Formation energy and net spin moment per atom of crystals that contain lanthanum

We calculated the formation energy and net spin moment per atom of 9 crystals that contain lanthanum with PBEsol, using Quantum ESPRESSO 7.5. The results are summarized in the table. Unlike the other columns, the mean atomic mass is taken from the formula, not calculated.

<table>
<tr><th>crystal</th><th>structure</th><th>mean atomic mass (u)</th><th>formation energy (eV/atom)</th><th>net moment per atom (μB)</th></tr>
<tr><td>La2AlNiO6</td><td>P4/mmm</td><td>46</td><td>-2.8232</td><td>0.017</td></tr>
<tr><td>La2TiCoO6</td><td>Fm-3m</td><td>48</td><td>-2.8813</td><td>0.100</td></tr>
<tr><td>La2TiGaO6</td><td>R-3</td><td>49</td><td>-3.0205</td><td>0.100</td></tr>
<tr><td>La3Fe4Ru4B6</td><td>Fmm2</td><td>65</td><td>-0.3687</td><td>0.165</td></tr>
<tr><td>LaNi4Pd</td><td>Cmmm</td><td>80</td><td>-0.3305</td><td>0.198</td></tr>
<tr><td>LaNi5</td><td>P6/mmm</td><td>72</td><td>-0.2530</td><td>0.231</td></tr>
<tr><td>LaMnPO</td><td>P4/nmm</td><td>60</td><td>-1.9792</td><td>0.325</td></tr>
<tr><td>LaVO3</td><td>Pnma</td><td>48</td><td>-3.0156</td><td>0.400</td></tr>
<tr><td>LaSc2FeO6</td><td>R3</td><td>38</td><td>-2.9368</td><td>0.500</td></tr>
</table>

The formation energy is highest for LaNi5 and lowest for La2TiGaO6, with values of -0.2530 eV/atom and -3.0205 eV/atom. Crystals with a higher formation energy tend to have a higher mean atomic mass as well. For La2AlNiO6 and La2TiGaO6, the relation is reversed. The formation energy of La2AlNiO6 is higher (-2.8232 eV/atom against -3.0205 eV/atom), but its mean atomic mass is lower (46 u against 49 u). The mean formation energy is -2.7761 eV/atom among the 6 crystals that contain oxygen and -0.3174 eV/atom among those that do not. Not all of these crystals have necessarily been made. Calculations like these cannot tell, and some exist only on paper.